For 6 films that contain selenium, the minimum direct gap and ionisation energy were calculated with PBEsol, using GPAW. The results are collected in the table that follows.

| crystal | crystal structure | film | minimum direct gap (eV) | ionisation energy (eV) |
|---|---|---|---|---|
| Zn2Cd2TeSe3(010) | Cm | 4.2 Å | 2.393 | 5.840 |
| Hg3Te2Se(11-20) | P3m1 | 4.5 Å | 1.260 | 5.116 |
| Ge2SnTe2Se(11-20) | P3m1 | 8.3 Å | 0.677 | 4.694 |
| NaInSe2(11-20) | R-3m | 5.9 Å | 0.960 | 4.693 |
| ZrHfSe2O2(010) | – | 7 Å, Se at the surface | 0.273 | 4.494 |
| SnPb2Te2Se(10-10) | P-3m1 | 11.5 Å | 0.344 | 4.413 |

Read row by row, the table suggests that the ionisation energy mostly follows the minimum direct gap upward. One departure from the rule concerns NaInSe2(11-20) and Ge2SnTe2Se(11-20). Although NaInSe2(11-20) has the larger minimum direct gap (0.960 eV, compared with 0.677 eV), its ionisation energy of 4.693 eV is lower than the 4.694 eV of Ge2SnTe2Se(11-20).